**Computed volume per atom, density and band gap for a set of crystals of four elements**

The table lists the volume per atom, density and band gap of 10 crystals of four elements, all calculated with PBEsol in VASP.

```
crystal      structure  volume per atom (Å³)  density (g/cm³)  band gap (eV)
HfSnPbC           P3m1                 21.10            10.16           0.00
LaLuRu6Si4      P6/mmm                 15.93             8.97           0.00
KEuAu2As2        P-3m1                 24.73             8.22           0.00
Zn4Fe4CO          Pmmm                 12.11             7.03           0.00
TiMn6Al3As3      P-6m2                 13.52             6.45           0.00
Sr6ZnRu2O12       C2/m                 13.52             5.76           0.00
Ca2Cd2SO3       P4/mmm                 15.59             5.13           0.00
AlGaB2As4        P-42m                 17.93             4.84           0.61
AlB3As2N2          R3m                 10.95             4.50           0.00
SiAsPO7           P2_1                 10.13             4.03           3.14
```

HfSnPbC has the highest density in the table, 10.16 g/cm³, and SiAsPO7 has the lowest, at 4.03 g/cm³. In general, the volume per atom is larger where the density is higher, though not in every case. Compare Zn4Fe4CO with AlGaB2As4: a higher density for Zn4Fe4CO (7.03 g/cm³ against 4.84 g/cm³) comes with a smaller volume per atom (12.11 Å³ against 17.93 Å³). Density follows from two quantities: the mean atomic mass and the volume per atom. Their ratio, in u per Å³, becomes g/cm³ after multiplication by 1.6605. The 5 crystals that contain arsenic have a mean density of 5.61 g/cm³, the others one of 7.41 g/cm³. A calculated result does not mean that the crystal can be made. Some of these crystals are so far only on paper.